Calculated minimum optical phonon frequency and density of crystals that contain magnesium

Calculated values of minimum optical phonon frequency and density follow for 14 crystals that contain magnesium. Method: MACE-MPA-0. Program: MACE.

\begin{tabular}{lrrr}
\hline
crystal & structure & min. optical phonon at Γ (cm⁻¹) & density (g/cm³) \\
\hline
Mg5ZnSe6 & C2/m & 54.7 & 4.441 \\
MgZn3Se2S2 & P3m1 & 44.1 & 4.027 \\
Mg5PbSe4S2 & Cm & 17.1 & 3.528 \\
Mg2Co3Cu3C2 & P-4m2 & 64.6 & 6.525 \\
Mg2AgAu & Heusler & 71.6 & 8.105 \\
Mg3B2Se6 & Pnnm & 48.4 & 3.894 \\
Mg5CuO6 & P2/m & 89.9 & 4.000 \\
Mg2Zn2CdS5 & R3m & 34.8 & 3.325 \\
MgZn2SnO4 & P3m1 & 33.8 & 5.091 \\
MgAu2GeS4 & I-42m & -29.9 & 5.696 \\
Mg3CuO4 & C2/m & 134.8 & 4.296 \\
Mg2SiO4 & spinel & 191.5 & 3.418 \\
Mg3ZnSe4 & P-6m2 & -74.5 & 3.812 \\
Mg3FeF8 & Cmmm & 95.2 & 3.286 \\
\hline
\end{tabular}

The density and the minimum optical phonon frequency appear unrelated across this table. The density ranges from 3.286 g/cm³ for Mg3FeF8 to 8.105 g/cm³ for Mg2AgAu. Any negative value among the phonon frequencies marks an imaginary mode, and so an unstable structure in this form.